A look at maximum zone-centre phonon frequency without LO shift, density, Poisson's ratio and Debye temperature in crystals that contain palladium

The following table brings together 17 crystals that contain palladium, with maximum zone-centre phonon frequency without LO shift, density, Poisson's ratio and Debye temperature for each, as calculated with PET-OMat-S in the program UPET.

| crystal | structure | max. phonon at Γ, no LO shift (cm⁻¹) | density (g/cm³) | Poisson's ratio | elastic Debye temperature (K) |
|---|---|---|---|---|---|
| AgPd2Sn2 | P3m1 | 188 | 9.203 | 0.3764 | 207 |
| YPdC2 | Amm2 | 1405 | 6.606 | 0.3050 | 414 |
| DyFePd4 | P-6m2 | 271 | 10.072 | 0.3536 | 262 |
| LaPd2Ge3 | P6/mmm | 228 | 8.140 | 0.4041 | 194 |
| CoNi6Pd | P4/mmm | 275 | 9.425 | 0.3055 | 449 |
| CoNi2Pd | R3m | 279 | 9.689 | 0.3018 | 426 |
| AuPd2Sn | P4/mmm | 158 | 12.681 | 0.3978 | 198 |
| PdPt3Ge4 | Pm | 237 | 12.137 | 0.3505 | 253 |
| Ni3PdSiGe | P3m1 | 351 | 8.608 | 0.3606 | 358 |
| MnFe9PdPt | Pm | 284 | 9.576 | 0.3351 | 347 |
| HfPdSi2 | Pmc2_1 | 407 | 8.676 | 0.3589 | 282 |
| CoNi2PdB4 | Pm | 761 | 7.841 | 0.3368 | 557 |
| Ni3Pd2RuSi3 | Amm2 | 392 | 8.434 | 0.3391 | 417 |
| FeNi2Pd | Pmm2 | 258 | 9.467 | 0.2534 | 419 |
| Li2MgMnPd4 | R-3m | 374 | 7.395 | 0.3337 | 296 |
| PdPt3 | Pmmm | 192 | 18.521 | 0.4163 | 199 |
| ZrNb2PdSi4 | Pm | 420 | 6.374 | 0.3251 | 379 |

In most cases, the crystals with the higher maximum zone-centre phonon frequency without LO shift turn out to be the ones with the lower density. MnFe9PdPt and LaPd2Ge3 go against the tendency: MnFe9PdPt has the higher maximum zone-centre phonon frequency without LO shift of the two (284 cm⁻¹ against 228 cm⁻¹), while its density is higher (9.576 g/cm³ against 8.140 g/cm³).